**Calculated volume per atom and density of crystals that contain lutetium**

Using LDA as implemented in VASP, the volume per atom and density were computed for 10 crystals that contain lutetium. The table summarizes these values. Unlike the other columns, the mean atomic mass is not calculated but is fixed by the chemical formula.

| crystal | structure | volume per atom (Å³) | density (g/cm³) | mean atomic mass (u) |
|---|---|---|---|---|
| LuN | rock salt | 12.7 | 12.3 | 94.5 |
| LuH2 | P6/mmm | 9.1 | 10.8 | 59.0 |
| NaLu | P4/mmm | 28.3 | 5.8 | 99.0 |
| LuSc | P4/mmm | 24.0 | 7.6 | 110.0 |
| LuSi2 | P6/mmm | 17.1 | 7.5 | 77.0 |
| LuCd | CsCl type | 22.7 | 10.5 | 143.7 |
| LiLu | Imma | 22.5 | 6.7 | 91.0 |
| LuBi | rock salt | 28.0 | 11.4 | 192.0 |
| LuBe | CsCl type | 17.0 | 9.0 | 92.0 |
| LuBi2ClO4 | P4/mmm | 15.6 | 9.2 | 86.5 |

The values of volume per atom span the interval between LuH2, at 9.1 Å³, and NaLu, at 28.3 Å³. The volume per atom and the mean atomic mass tend to rise together: most crystals with a larger volume per atom also have a higher mean atomic mass. Not every pair follows this rule. With 17.1 Å³ against 12.7 Å³, LuSi2 has a larger volume per atom than LuN, but its mean atomic mass is lower: 77.0 u compared with 94.5 u. The same kind of departure appears when NaLu is compared with LuCd. At 28.3 Å³, the volume per atom of NaLu is larger than that of LuCd, which is 22.7 Å³, but the mean atomic mass of NaLu, at 99.0 u, is lower than the value of 143.7 u for LuCd. A similar volume per atom does not guarantee a similar mean atomic mass. For NaLu the two values are 28.3 Å³ and 99.0 u, and for LuBi they are 28.0 Å³ and 192.0 u. With LDA, calculated volumes are usually a little smaller than measured ones. The densities are correspondingly slightly too high.